### Calculated minimum optical phonon frequency and lattice parameter a of crystals of space group Pmmm that contain oxygen

The table below holds the minimum optical phonon frequency and lattice parameter a of 14 crystals of space group Pmmm that contain oxygen. All values were calculated with PET-OMat-S in UPET 0.3.1.

| crystal | min. optical phonon at Γ (cm⁻¹) | a (Å) |
|---|---|---|
| Cr3SiO8 | 131.85 | 2.9037 |
| ZrHfMo2O8 | 102.19 | 3.5723 |
| Ba2LaNi3O7 | 56.05 | 4.0373 |
| ZrHfGe2O8 | 47.27 | 3.0886 |
| HfV3O8 | 35.03 | 3.0910 |
| ZrHfSn2O8 | 17.62 | 3.2354 |
| NbVIr2O8 | -48.78 | 3.1515 |
| TaV3O8 | -53.49 | 3.0865 |
| Ba2Li3LaO7 | -144.80 | 3.9166 |
| Ti2TaIrO8 | -182.58 | 3.0786 |
| HfTi2TaO8 | -194.09 | 3.0901 |
| WSi2GeO8 | -202.83 | 2.8197 |
| Hf3VO8 | -212.48 | 3.5422 |
| HfTi2WO8 | -352.36 | 3.1287 |

The minimum optical phonon frequency does not follow the lattice parameter a in any clear way here. Of the crystals listed, Cr3SiO8 has the highest minimum optical phonon frequency, at 131.85 cm⁻¹, and HfTi2WO8 the lowest minimum optical phonon frequency, at -352.36 cm⁻¹. Averaged over the 3 crystals that contain titanium, the minimum optical phonon frequency is -243.01 cm⁻¹, against -24.76 cm⁻¹ for the rest. The lattice parameter a hardly separates ZrHfGe2O8 from HfTi2TaO8, at 3.0886 Å and 3.0901 Å, while the minimum optical phonon frequency does, at 47.27 cm⁻¹ and -194.09 cm⁻¹. A negative entry in the table of phonon frequencies stands for an imaginary frequency and indicates that the structure is unstable in this form.